### Calculated band gap and maximum atomic spin moment of crystals of space group Amm2 that contain oxygen

Calculated values (HSE06, the unnamed code) of the band gap and maximum atomic spin moment for 9 crystals of space group Amm2 that contain oxygen follow. The geometries come from a prior relaxation with PBE. The mean atomic mass is not a calculated result. It follows from the formula.

```json
[
  {"crystal": "ZrFe2WO8", "mean atomic mass (u)": 42.90, "band gap (eV)": 2.985, "max. spin moment of an atom (μB)": 3.86},
  {"crystal": "HfCo2WO8", "mean atomic mass (u)": 50.68, "band gap (eV)": 2.780, "max. spin moment of an atom (μB)": 2.93},
  {"crystal": "ZrCo2WO8", "mean atomic mass (u)": 43.41, "band gap (eV)": 2.787, "max. spin moment of an atom (μB)": 2.92},
  {"crystal": "SrNd4PbO8", "mean atomic mass (u)": 71.41, "band gap (eV)": 3.968, "max. spin moment of an atom (μB)": 2.89},
  {"crystal": "Rb3KNiHgO4", "mean atomic mass (u)": 61.88, "band gap (eV)": 3.771, "max. spin moment of an atom (μB)": 1.42},
  {"crystal": "Rb3KNi2O4", "mean atomic mass (u)": 47.69, "band gap (eV)": 3.818, "max. spin moment of an atom (μB)": 1.41},
  {"crystal": "VMoO5", "mean atomic mass (u)": 32.41, "band gap (eV)": 0.000, "max. spin moment of an atom (μB)": 0.69},
  {"crystal": "Mg2ZnCuO4", "mean atomic mass (u)": 30.19, "band gap (eV)": 0.000, "max. spin moment of an atom (μB)": 0.65},
  {"crystal": "NbMoO5", "mean atomic mass (u)": 38.41, "band gap (eV)": 0.000, "max. spin moment of an atom (μB)": 0.39}
]
```

The tendency is clear but not strict: a larger band gap usually means a higher mean atomic mass. The tendency fails for ZrFe2WO8 and HfCo2WO8. Although ZrFe2WO8 has the larger band gap (2.985 eV against 2.780 eV), its mean atomic mass is lower (42.90 u against 50.68 u).